This entry collects minimum direct gaps for 8 crystals of two elements. The values come from HSEsol calculations carried out in VASP 6.6.1. Before these calculations, the structures had been relaxed using rev-vdW-DF2. The mean atomic mass column is derived from the formula, not from the calculations.

```
crystal          mean atomic mass (u)  minimum direct gap (eV)
PbCl2 (P6_3mc)                     93                     4.04
PbTe (Cmcm)                       167                     1.33
PbI2 (P6_3mc)                     154                     2.85
PbBr2 (P6_3mc)                    122                     3.29
GeSe (wurtzite)                    76                     1.66
PbO (P4/nmm)                      112                     3.16
CdS (rock salt)                    72                     2.60
GeSe (R3m)                         76                     0.63
```

Of the crystals listed, PbCl2 has the largest minimum direct gap (4.04 eV) and GeSe (R3m) the smallest (0.63 eV). Within this set, the minimum direct gap and the mean atomic mass vary largely independently of each other. Among the 5 crystals that contain lead, the minimum direct gap averages 2.93 eV. Among the remaining crystals it averages 1.63 eV.